**Results for crystals of space group Cc that contain phosphorus: Poisson's ratio, lattice parameter c and volume per atom**

For 9 crystals of space group Cc that contain phosphorus, Poisson's ratio, lattice parameter c and volume per atom were calculated with PET-OMat-S in UPET. The table sums up what came out.

| crystal | Poisson's ratio | c (Å) | volume per atom (Å³) |
|---|---|---|---|
| Nb3AsP2 | 0.26 | 6.2845 | 16.735 |
| ZnSiAsP | 0.24 | 6.6350 | 20.705 |
| LiPSe2 | 0.16 | 5.4961 | 21.965 |
| Ga2InAsP2 | 0.25 | 6.9831 | 23.506 |
| ZnSnAsP | 0.26 | 7.1356 | 24.711 |
| ScAlAsP | 0.39 | 6.9824 | 24.756 |
| In3AsP2 | 0.27 | 7.3870 | 27.470 |
| CdSnAsP | 0.27 | 7.3421 | 27.837 |
| CdPbAsP | 0.31 | 7.5406 | 29.485 |

The Poisson's ratio is highest for ScAlAsP, at 0.39, and lowest for LiPSe2, at 0.16. Sorting by Poisson's ratio mostly sorts by volume per atom as well: crystals with a higher Poisson's ratio generally show a larger volume per atom. Compare Nb3AsP2 with LiPSe2: Nb3AsP2 has the higher Poisson's ratio, 0.26 against 0.16, and still its volume per atom is smaller, 16.735 Å³ against 21.965 Å³.